For 14 point defects in crystals that contain gallium we now have change in volume per atom, substitution energy and maximum gap near the Fermi level, calculated at the r2SCAN+rVV10 level in the unnamed code. They are all in the table.

```
crystal      crystal structure                      defect  change in volume (%)  substitution energy (eV)  max. gap near the Fermi level (eV)
Ga2O3                     Ia-3   H-doped, cell of 40 atoms                 1.533                       5.8                                3.32
GaBO3                     R-3c  Ge-doped, cell of 40 atoms                 3.214                       5.7                                3.21
Ga4CdO7                   C2/c  Si-doped, cell of 24 atoms                −0.267                      −1.3                                2.69
Zn2GaCuS4                I-42m  Al-doped, cell of 32 atoms                 1.369                       1.2                                1.69
AlGa5N6                   P3m1  Pb-doped, cell of 48 atoms                 2.496                       4.9                                1.62
Ga2Se3                  I4_1md  Sb-doped, cell of 40 atoms                 1.322                       2.1                                1.40
Ga3Se2S                   P3m1  Te-doped, cell of 36 atoms                 1.430                       0.8                                1.34
Al3Ga4As5P2                R3m  Si-doped, cell of 42 atoms                −0.040                       1.8                                1.29
AlGa2In3N6                  Cm  Ge-doped, cell of 36 atoms                 0.432                       1.5                                0.95
GaAgO2                  Pna2_1  Al-doped, cell of 32 atoms                −0.747                      −3.0                                0.75
Ga3InS4                   P3m1  Pb-doped, cell of 32 atoms                 1.226                       2.0                                0.65
GaN                   wurtzite  Rh-doped, cell of 36 atoms                 1.071                       5.0                                0.56
Ga2In6As7P                  Pm  Zn-doped, cell of 32 atoms                −0.274                       0.8                                0.40
GaCuSe2                  I-42d  Te-doped, cell of 32 atoms                 2.116                       3.3                                0.30
```

H-doped Ga2O3 comes out with the highest substitution energy, 5.8 eV. The lowest substitution energy belongs to Al-doped GaAgO2, at −3.0 eV. In most cases the crystal with the larger change in volume per atom also has the higher substitution energy. Compare Te-doped Ga3Se2S with Rh-doped GaN: change in volume per atom is 1.430 % and 1.071 %, substitution energy is 0.8 eV and 5.0 eV. So Te-doped Ga3Se2S has the larger change in volume per atom but the lower substitution energy.

All defects here are neutral. Their energies refer to atoms exchanged with the pure elements.